### Computed outward shift of the neighbours and density of states near the Fermi level of point defects in crystals that contain aluminium

The following table gives the outward shift of the neighbours and density of states near the Fermi level of 14 point defects in crystals that contain aluminium. The values are results of r2SCAN calculations carried out in VASP 6.6.1.

| crystal | crystal structure | defect | mean outward shift of neighbours (Å) | DOS within 0.4 eV of the Fermi level (states/eV per atom) |
|---|---|---|---|---|
| NaAlSi | P4/nmm | Na-on-Al antisite, cell of 24 atoms | 0.149 | 0.203 |
| Al5Mo | P6_322 | Al-on-Mo antisite, cell of 48 atoms | 0.047 | 0.265 |
| MgAlB4 | Immm | Al vacancy, cell of 23 atoms | 0.015 | 0.200 |
| AlRuW | P3m1 | Al vacancy, cell of 26 atoms | 0.013 | 0.548 |
| TiTaAl6 | Cmmm | Ti vacancy, cell of 31 atoms | -0.002 | 0.271 |
| NbAl10Mo | P312 | Al vacancy (site 5 of 5), cell of 35 atoms | -0.007 | 0.467 |
| TiAlRu2 | P4/mmm | Ru vacancy, cell of 31 atoms | -0.008 | 0.568 |
| AlIr3 | Cu3Au type | Ir-on-Al antisite, cell of 32 atoms | -0.011 | 0.796 |
| TiAl2 | I4_1/amd | Al vacancy (next to 6 Al and 6 Ti), cell of 23 atoms | -0.020 | 0.474 |
| MgAl2Cu | Cmcm | Cu vacancy, cell of 31 atoms | -0.024 | 0.264 |
| TaNb2Al9 | Immm | Nb vacancy, cell of 35 atoms | -0.028 | 0.200 |
| Al8CuPtW2 | P4/mmm | W vacancy (next to 8 Al and 2 Pt), cell of 23 atoms | -0.042 | 0.329 |
| BaAl4 | I4/mmm | Ba vacancy, cell of 44 atoms | -0.045 | 0.259 |
| V2AlC | P6_3/mmc | C-on-Al antisite, cell of 32 atoms | -0.058 | 0.579 |

Of the crystals in the table, the Na-on-Al antisite in NaAlSi has the largest outward shift of the neighbours, at 0.149 Å, and the C-on-Al antisite in V2AlC the smallest, at -0.058 Å. No clear relation between the outward shift of the neighbours and the density of states near the Fermi level appears in this table.